The table lists the effective hole mass, band gap and lattice parameter a of 10 crystals of space group R-3m that contain oxygen, calculated with HSE06 in the unnamed plane-wave code.

| crystal | hole mass (mₑ) | band gap (eV) | a (Å) |
|---|---|---|---|
| LaCuO2 | 3.017 | 3.868 | 3.835 |
| GaCuO2 | 2.504 | 2.417 | 2.980 |
| InCuO2 | 2.416 | 1.702 | 3.310 |
| CuBiO2 | 1.313 | 1.700 | 3.704 |
| LiScO2 | 1.115 | 5.344 | 3.193 |
| Ca2AuBrO2 | 0.839 | 4.072 | 3.800 |
| ScSiO | 0.801 | 0.795 | 3.602 |
| ScAgO2 | 0.716 | 3.541 | 3.217 |
| LuSiO | 0.618 | 1.289 | 3.722 |
| ScAuO2 | 0.393 | 2.952 | 3.248 |

The largest effective hole mass in the table belongs to LaCuO2 (3.017 mₑ), the smallest to ScAuO2 (0.393 mₑ). No clear link between band gap and effective hole mass appears in these data. Averaged over the 4 entries that contain copper, the effective hole mass is 2.312 mₑ. For the rest it is 0.747 mₑ.